Calculated bulk modulus, elastic constant C13, elastic constant C44 and formation energy for crystals that contain tin

Calculations with SevenNet-l3i5 in SevenNet gave bulk modulus, elastic constant C13, elastic constant C44 and formation energy for 12 crystals that contain tin, as tabulated below.

```json
[
  {"crystal": "Ge4Sn5C", "structure": "R3m", "bulk modulus (GPa)": 59.6, "C13 (GPa)": 46.0, "C44 (GPa)": 16, "formation energy (eV/atom)": 0.294},
  {"crystal": "Si5SnPbC5", "structure": "P3m1", "bulk modulus (GPa)": 122.2, "C13 (GPa)": 50.2, "C44 (GPa)": 27, "formation energy (eV/atom)": 0.195},
  {"crystal": "Ge3Sn3N8", "structure": "P-6", "bulk modulus (GPa)": 114.1, "C13 (GPa)": 57.2, "C44 (GPa)": 44, "formation energy (eV/atom)": 0.122},
  {"crystal": "NiCu2AuSn4", "structure": "P3m1", "bulk modulus (GPa)": 82.4, "C13 (GPa)": 65.3, "C44 (GPa)": 27, "formation energy (eV/atom)": -0.121},
  {"crystal": "Zr10AlSi6Sn", "structure": "P-31m", "bulk modulus (GPa)": 122.2, "C13 (GPa)": 73.6, "C44 (GPa)": 40, "formation energy (eV/atom)": -0.675},
  {"crystal": "Sr2ZrSnO6", "structure": "P4/mmm", "bulk modulus (GPa)": 150.3, "C13 (GPa)": 75.6, "C44 (GPa)": 74, "formation energy (eV/atom)": -2.692},
  {"crystal": "Ni3Sn2Sb", "structure": "P6/mmm", "bulk modulus (GPa)": 107.8, "C13 (GPa)": 77.9, "C44 (GPa)": 27, "formation energy (eV/atom)": -0.187},
  {"crystal": "Si7SnC8", "structure": "P3m1", "bulk modulus (GPa)": 202.2, "C13 (GPa)": 87.0, "C44 (GPa)": 99, "formation energy (eV/atom)": -0.064},
  {"crystal": "Nb3SnPb2O9", "structure": "P4/mmm", "bulk modulus (GPa)": 169.0, "C13 (GPa)": 101.1, "C44 (GPa)": 36, "formation energy (eV/atom)": -1.885},
  {"crystal": "Ti4AlW2Sn", "structure": "R-3m", "bulk modulus (GPa)": 151.6, "C13 (GPa)": 131.7, "C44 (GPa)": 13, "formation energy (eV/atom)": -0.200},
  {"crystal": "GeSnO4", "structure": "P-42_1m", "bulk modulus (GPa)": 184.1, "C13 (GPa)": 139.6, "C44 (GPa)": 100, "formation energy (eV/atom)": -1.589},
  {"crystal": "Hf2Sn3O10", "structure": "R-3m", "bulk modulus (GPa)": 158.2, "C13 (GPa)": 170.8, "C44 (GPa)": 133, "formation energy (eV/atom)": -2.213}
]
```

Of all entries, Ge4Sn5C shows the highest formation energy and Sr2ZrSnO6 the lowest: 0.294 eV/atom against -2.692 eV/atom. Elastic constant C13 generally runs against formation energy: crystals whose formation energy is higher mostly have a lower elastic constant C13. An exception: Ti4AlW2Sn has a formation energy of -0.200 eV/atom against -2.692 eV/atom for Sr2ZrSnO6, so the higher value, but an elastic constant C13 of 131.7 GPa against 75.6 GPa, which is higher. Mean formation energy is -2.095 eV/atom for the 4 crystals that contain oxygen and -0.080 eV/atom for the rest.